**Calculated elastic constant C44, electronic permittivity and Young's modulus of crystals that contain oxygen**

Listed below are 12 crystals that contain oxygen with their elastic constant C44, electronic permittivity and Young's modulus, all calculated with PBE using VASP 6.6.1.

\begin{tabular}{lrrr}
\hline
crystal & C44 (GPa) & electronic relative permittivity & Young's modulus (GPa) \\
\hline
SiO2 (I4\_1/amd) & 162.90 & 3.3 & 368.3 \\
SnSiO4 (P-42\_1m) & 117.79 & 4.1 & 305.4 \\
ScNbSi2O8 (I-4m2) & 99.47 & 4.7 & 259.6 \\
TaAlPb2O6 (P4/mmm) & 105.11 & 6.6 & 256.0 \\
MgGeO3 (R32) & 92.64 & 3.9 & 243.7 \\
CaSnO3 (cubic perovskite) & 69.58 & 4.3 & 209.5 \\
MgZrO3 (R-3) & 64.55 & 4.1 & 181.2 \\
YPO4 (I4\_1/amd) & 70.37 & 3.3 & 158.2 \\
Hf3SnO8 (P-43m) & 31.43 & 5.1 & 114.1 \\
Li2NbPO6 (R3) & 17.98 & 4.1 & 111.2 \\
Mg4Al6SO12 (I-43m) & 51.82 & 2.8 & 111.0 \\
YAlO3 (P3m1) & 36.11 & 3.9 & 106.9 \\
\hline
\end{tabular}

Of all entries, SiO2 has the highest Young's modulus (368.3 GPa) and YAlO3 the lowest Young's modulus (106.9 GPa). The elastic constant C44 and the Young's modulus tend to rise together across the table. An exception appears when Mg4Al6SO12 is compared with Hf3SnO8. With an elastic constant C44 of 51.82 GPa against 31.43 GPa, Mg4Al6SO12 has the higher elastic constant C44, while its Young's modulus (111.0 GPa) is lower than that of Hf3SnO8 (114.1 GPa). YAlO3 and Li2NbPO6 also depart from the tendency. Although YAlO3 has the higher elastic constant C44 of the two (36.11 GPa against 17.98 GPa), its Young's modulus of 106.9 GPa is lower than the 111.2 GPa found for Li2NbPO6.